**Films with (010) faces: work function and density of states near the Fermi level**

This table collects calculated work function and density of states near the Fermi level for 11 films with (010) faces. The calculations were carried out in CP2K 2026.2 with LDA. The crystal structures had already been relaxed with PBE before these calculations were done.

| crystal | crystal structure | film | work function (eV) | DOS within 0.2 eV of the Fermi level (states/eV per atom) |
|---|---|---|---|---|
| CuAgO2(010) | C2/m | 7.1 Å | 5.494 | 0.7 |
| CoNiB2(010) | Pmc2_1 | 3.9 Å | 5.456 | 1.0 |
| VCoSi(010) | Pnma | 7.1 Å | 4.953 | 1.4 |
| AgMo4(010) | Fmmm | 8.8 Å | 4.950 | 0.9 |
| CoNiGe2(010) | Pmc2_1 | 6.0 Å | 4.449 | 0.5 |
| ZrGa2(010) | Cmmm | 19.5 Å | 4.212 | 0.4 |
| ZrNi(010) | Cmcm | 15.0 Å | 3.865 | 0.9 |
| ZrTiN(010) | Cmmm | 3.8 Å | 3.749 | 1.0 |
| Zr3TiN2(010) | Amm2 | 7.7 Å | 3.650 | 0.9 |
| Ca2AgSi(010) | Amm2 | 7.8 Å | 3.111 | 0.6 |
| La2CdSi(010) | Amm2 | 9.1 Å | 3.036 | 1.1 |

The density of states near the Fermi level is highest for VCoSi(010), at 1.4 states/eV per atom, and lowest for ZrGa2(010), at 0.4 states/eV per atom. I could not find a clear connection between the work function and the density of states near the Fermi level in these results. VCoSi(010) (work function 4.953 eV) and AgMo4(010) (work function 4.950 eV) are nearly identical in work function but not in density of states near the Fermi level, which is 1.4 states/eV per atom and 0.9 states/eV per atom respectively.